For each of 8 crystals of space group P4/m, the workflow calculated the mean nearest-neighbour distance, degree of spin polarisation near the Fermi level, density of states near the Fermi level and net spin moment per atom with PBEsol, using VASP. The results are collected in the following table. It should be kept in mind that these results do not show whether the crystals can all be made, as some are purely theoretical.

```
crystal    mean nearest-neighbour distance (Å)  degree of spin polarisation (%)  DOS within 0.2 eV of the Fermi level (states/eV per atom)  net moment per atom (μB)
Co4PdPt5                                  2.55                             57.9                                                       1.43                      0.97
Mn5Co4Pd                                  2.44                             76.3                                                       0.82                      2.10
Fe5Co4Pd                                  2.43                             70.0                                                       0.95                      2.11
Co4Ni5Pd                                  2.40                             78.8                                                       1.40                      1.05
MnFeW4B4                                  2.13                             16.9                                                       0.44                      0.36
MnFeMo4B4                                 2.12                             15.8                                                       0.47                      0.39
LaNdB4C4                                  1.78                             75.5                                                       0.70                      0.34
CaMnB4C4                                  1.74                              3.9                                                       0.12                      0.44
```

As a broad tendency, the crystals with a higher density of states near the Fermi level are also the ones with a larger mean nearest-neighbour distance, though not in every case. A counterexample appears with Co4Ni5Pd and Mn5Co4Pd: with 1.40 states/eV per atom against 0.82 states/eV per atom, Co4Ni5Pd has the higher density of states near the Fermi level, and still its mean nearest-neighbour distance is smaller, at 2.40 Å compared with 2.44 Å. The largest mean nearest-neighbour distance in this set belongs to Co4PdPt5 (2.55 Å), and the smallest mean nearest-neighbour distance belongs to CaMnB4C4 (1.74 Å).